Calculated values of minimum direct gap, formation energy and mean nearest-neighbour distance are tabulated for 6 crystals that contain oxygen. The method is WC and the program GPAW. The mean atomic mass column is obtained from the formula, not from the calculations.

```
crystal           mean atomic mass (u)  minimum direct gap (eV)  formation energy (eV/atom)  mean nearest-neighbour distance (Å)
Sr2SiO4 (I4/mmm)                  38.2                     4.61                      −2.910                                 2.03
ScTaO4 (I-4m2)                    48.3                     2.96                      −3.234                                 1.99
LuTaO4 (I-4m2)                    70.0                     2.89                      −3.211                                 2.01
BaTiO3 (Amm2)                     46.6                     2.40                      −3.191                                 2.08
SnSiO4 (Cmmm)                     35.1                     2.14                      −2.110                                 1.84
SiSn6O8 (F-43m)                   57.9                     1.60                      −1.601                                 1.95
```

The minimum direct gap tends to fall as the formation energy rises. Compare Sr2SiO4 with LuTaO4: the formation energy is −2.910 eV/atom and −3.211 eV/atom respectively, so Sr2SiO4 has the higher formation energy, yet its minimum direct gap is larger (4.61 eV against 2.89 eV). The mean formation energy is −2.207 eV/atom over the 3 crystals that contain silicon and −3.212 eV/atom over the remainder. The extremes of formation energy are SiSn6O8 with −1.601 eV/atom and ScTaO4 with −3.234 eV/atom.